Results for magnesium vacancies in crystals that contain selenium: maximum gap near the Fermi level and maximum shift of a host atom

The table lists maximum gap near the Fermi level and maximum shift of a host atom for 14 magnesium vacancies in crystals that contain selenium. All values were calculated with PBE in VASP 6.6.1.

| crystal | crystal structure | defect | max. gap near the Fermi level (eV) | max. shift of a host atom (Å) |
|---|---|---|---|---|
| MgPb3Se4 | R-3m | Mg vacancy, cell of 31 atoms | 0.34 | 0.16 |
| Mg7Te6Se | R-3m | Mg vacancy (site 4 of 4), cell of 41 atoms | 0.39 | 0.06 |
| Mg2Zn3Te4Se | R3m | Mg vacancy (next to 4 Te), cell of 29 atoms | 0.62 | 0.30 |
| MgPb2SeS2 | Immm | Mg vacancy, cell of 29 atoms | 0.81 | 0.32 |
| MgCd2Te2Se | P3m1 | Mg vacancy, cell of 23 atoms | 1.10 | 0.30 |
| Mg3TeSeS | P3m1 | Mg vacancy (next to 1 Se and 3 Te), cell of 53 atoms | 1.31 | 0.36 |
| Mg3Cd3SeS5 | P3m1 | Mg vacancy (next to 1 S and 3 Se), cell of 35 atoms | 1.32 | 0.08 |
| MgZn3Se2S2 | P3m1 | Mg vacancy, cell of 31 atoms | 1.54 | 0.18 |
| Mg4CdSe5 | R3m | Mg vacancy (site 3 of 4), cell of 29 atoms | 1.61 | 0.04 |
| SrMgTeSe | R3m | Mg vacancy, cell of 27 atoms | 1.80 | 0.24 |
| MgSe | rock salt | Mg vacancy, cell of 53 atoms | 1.85 | 0.07 |
| Mg4TeSeS2 | P3m1 | Mg vacancy (next to 3 S and 1 Te), cell of 31 atoms | 1.86 | 0.33 |
| Mg2SeS | R-3m | Mg vacancy, cell of 27 atoms | 2.16 | 0.13 |
| Mg8SeS7 | P3m1 | Mg vacancy (site 4 of 8), cell of 47 atoms | 2.70 | 0.10 |

The maximum shift of a host atom ranges from 0.04 Å for the Mg vacancy in Mg4CdSe5 to 0.36 Å for the Mg vacancy in Mg3TeSeS. Knowing the maximum shift of a host atom of a crystal here says little about its maximum gap near the Fermi level. The mean maximum shift of a host atom is 0.27 Å for crystals that contain tellurium, of which there are 6. For the rest it is 0.14 Å.